## Crystals of space group P-3m1: band gap, density and mean nearest-neighbour distance

The table lists the band gap, density and mean nearest-neighbour distance of 6 crystals of space group P-3m1, calculated with r2SCAN in the unnamed plane-wave code. The mean atomic mass is not a calculated result but follows from the formula.

```
crystal  band gap (eV)  density (g/cm³)  mean nearest-neighbour distance (Å)  mean atomic mass (u)
Zr2HfO6            3.9             7.72                               2.1938                 50.77
Zr2NbN3            0.0             7.58                               2.2545                 52.90
Zr2HfN3            0.0             9.37                               2.2661                 67.16
Cd2SnS3            0.3             5.61                               2.7673                 73.28
Cs2PdC2            1.9             4.46                               2.2363                 79.25
Ta2W               0.0            17.55                               2.7919                181.91
```

On the whole, the mean nearest-neighbour distance is smaller where the band gap is larger. Cd2SnS3 and Zr2NbN3 are an exception. With 0.3 eV against 0.0 eV, Cd2SnS3 has the larger band gap, yet its mean nearest-neighbour distance of 2.7673 Å is larger than the 2.2545 Å of Zr2NbN3.